Films that contain germanium: density of states near the Fermi level and work function

The table covers 7 films that contain germanium. Each row gives the density of states near the Fermi level and work function as calculated with MS2 in GPAW 26.7.0. The crystal structures were relaxed with PBEsol beforehand, and these calculations use those geometries.

| crystal | crystal structure | film | DOS within 0.2 eV of the Fermi level (states/eV per atom) | work function (eV) |
|---|---|---|---|---|
| CoGe(100) | C2/m | 5.7 Å | 0.71 | 4.535 |
| AuGe2(311) | fluorite | 9.3 Å | 0.33 | 4.521 |
| TaWSi3Ge(010) | Amm2 | 4.6 Å | 0.78 | 4.485 |
| GeSb(001) | rock salt | 8.6 Å | 0.49 | 4.432 |
| PdPtSiGe(010) | Pmc2_1 | 12.2 Å | 0.38 | 4.308 |
| Hf3Ge2(100) | P4/mbm | 3.6 Å | 1.36 | 3.980 |
| CaNiGeH(100) | P4/nmm | 7.9 Å | 0.20 | 3.268 |

I could not find a consistent link between the density of states near the Fermi level and the work function in these data. The extremes of the work function are CoGe(100) at 4.535 eV and CaNiGeH(100) at 3.268 eV.